For 6 crystals of space group I4_1md I computed the elastic constant C11, Young's modulus and effective electron mass using PBE as implemented in VASP. The values are collected below.

| crystal | C11 (GPa) | Young's modulus (GPa) | electron mass (mₑ) |
|---|---|---|---|
| Ba2O3 | 86.46 | 60 | 1.34 |
| CaMgHN | 162.24 | 129 | 0.74 |
| B2TeS2 | 160.81 | 139 | 0.95 |
| YTaO4 | 368.28 | 179 | 1.03 |
| NbN | 687.99 | 560 | 0.50 |
| TaN | 730.58 | 605 | 0.46 |

Where the Young's modulus is higher, the elastic constant C11 tends to be higher too, with some exceptions. An exception I find is B2TeS2, whose Young's modulus (139 GPa) is higher than that of CaMgHN (129 GPa) while its elastic constant C11 (160.81 GPa) is lower than that of CaMgHN (162.24 GPa).

Averaged over the 3 crystals that contain nitrogen, the elastic constant C11 is 526.94 GPa. For the rest it is 205.18 GPa. TaN has the highest elastic constant C11 in the table, 730.58 GPa, and Ba2O3 the lowest, 86.46 GPa.